**Crystals that contain vanadium: calculated mean nearest-neighbour distance and product of resistivity and mean free path**

Here we look at 6 crystals that contain vanadium. Their mean nearest-neighbour distance and product of resistivity and mean free path, as listed below, are results of calculations with PBEsol, performed in VASP 6.6.1.

```
crystal  structure  mean nearest-neighbour distance (Å)  resistivity × mean free path (×10⁻¹⁶ Ω m²)
TiVGe       P4/nmm                                2.555                                       13.59
Zr2VC3        Immm                                2.209                                       12.76
Ta2V2CN       P3m1                                2.065                                       12.38
Ti2VC3      I4/mmm                                2.087                                       11.71
TaVC2         R-3m                                2.130                                        9.37
Ta3V         Fm-3m                                2.782                                        4.11
```

Of the crystals in the table, Ta3V has the largest mean nearest-neighbour distance, 2.782 Å, and Ta2V2CN has the smallest, 2.065 Å. For the crystals listed, product of resistivity and mean free path and mean nearest-neighbour distance appear to be unrelated.